For 10 films with (100) faces that contain carbon, we calculated the mean nearest-neighbour distance and surface energy with SevenNet-0, using SevenNet, and collect the results in the following table.

<table>
<tr><th>crystal</th><th>crystal structure</th><th>film</th><th>mean nearest-neighbour distance (Å)</th><th>surface energy (J/m²)</th></tr>
<tr><td>Fe3C(100)</td><td>Pnma</td><td>12.5 Å</td><td>1.9552</td><td>2.88</td></tr>
<tr><td>TaNbC2(100)</td><td>C2/m</td><td>6.3 Å</td><td>2.1331</td><td>2.79</td></tr>
<tr><td>KLaC2O6(100)</td><td>Pmn2_1</td><td>7.7 Å</td><td>1.5331</td><td>0.64</td></tr>
<tr><td>Ti6CN5(100)</td><td>C2/m</td><td>13.6 Å</td><td>2.0660</td><td>2.63</td></tr>
<tr><td>LaNi2B2C(100)</td><td>I4/mmm</td><td>3.8 Å</td><td>1.7987</td><td>1.24</td></tr>
<tr><td>LuC2(100)</td><td>I4/mmm</td><td>3.5 Å</td><td>1.6710</td><td>0.93</td></tr>
<tr><td>Ti2Mo2CN(100)</td><td>Imm2</td><td>8.4 Å</td><td>2.0490</td><td>1.85</td></tr>
<tr><td>Sc3CoC4(100)</td><td>Immm</td><td>8.5 Å</td><td>1.8429</td><td>1.76</td></tr>
<tr><td>Si2GeC(100)</td><td>Pmn2_1</td><td>8.1 Å</td><td>2.0125</td><td>0.72</td></tr>
<tr><td>Zr4Hf2C3N3(100)</td><td>C2/m</td><td>4.9 Å</td><td>2.2281</td><td>2.91</td></tr>
</table>

Among the crystals in the table, Zr4Hf2C3N3(100) has the highest surface energy (2.91 J/m²) and KLaC2O6(100) has the lowest surface energy (0.64 J/m²). In most cases, a higher surface energy goes together with a larger mean nearest-neighbour distance. Fe3C(100) is an exception to this trend: its surface energy is higher than that of Ti6CN5(100) (2.88 J/m² against 2.63 J/m²), yet its mean nearest-neighbour distance is smaller (1.9552 Å against 2.0660 Å). The mean surface energy is 2.46 J/m² for the 3 crystals that contain nitrogen and 1.57 J/m² for all other entries.